**Calculated lattice parameter b, formation energy, lattice parameter a and band gap for crystals of space group Pm that contain phosphorus**

We consider 7 crystals of space group Pm that contain phosphorus. Their lattice parameter b, formation energy, lattice parameter a and band gap were computed in VASP 6.6.1 at the LDA level and are listed below.

\begin{tabular}{lrrrr}
\hline
crystal & b (Å) & formation energy (eV/atom) & a (Å) & band gap (eV) \\
\hline
Zr4Bi5P3 & 3.663 & -0.55 & 6.833 & 0.0 \\
Zr4Sb5P3 & 3.723 & -0.69 & 6.982 & 0.0 \\
AlIn7As2P6 & 4.129 & -0.25 & 7.137 & 0.6 \\
In4SbAs2P & 4.304 & -0.16 & 6.082 & 0.0 \\
Zr4As5P3 & 3.583 & -0.98 & 6.614 & 0.0 \\
YAlGa2P4 & 3.913 & -0.50 & 6.413 & 0.8 \\
Al2In2As3P & 4.081 & -0.35 & 5.775 & 0.7 \\
\hline
\end{tabular}

On the whole, the lattice parameter b is larger where the formation energy is higher. This is a tendency, not a law. Zr4Bi5P3 is an exception. Its formation energy is higher than that of Zr4Sb5P3 (-0.55 eV/atom against -0.69 eV/atom). Yet its lattice parameter b, 3.663 Å, is smaller than that of Zr4Sb5P3, 3.723 Å. At the top of the range lies In4SbAs2P, with a formation energy of -0.16 eV/atom. At the bottom lies Zr4As5P3, with -0.98 eV/atom. On average, the formation energy is -0.25 eV/atom for the 3 crystals that contain indium, and -0.68 eV/atom for the rest. A single element changes in the series Zr4As5P3 -0.98 eV/atom, Zr4Sb5P3 -0.69 eV/atom, Zr4Bi5P3 -0.55 eV/atom, each time to the one below it. The formation energy goes up each time.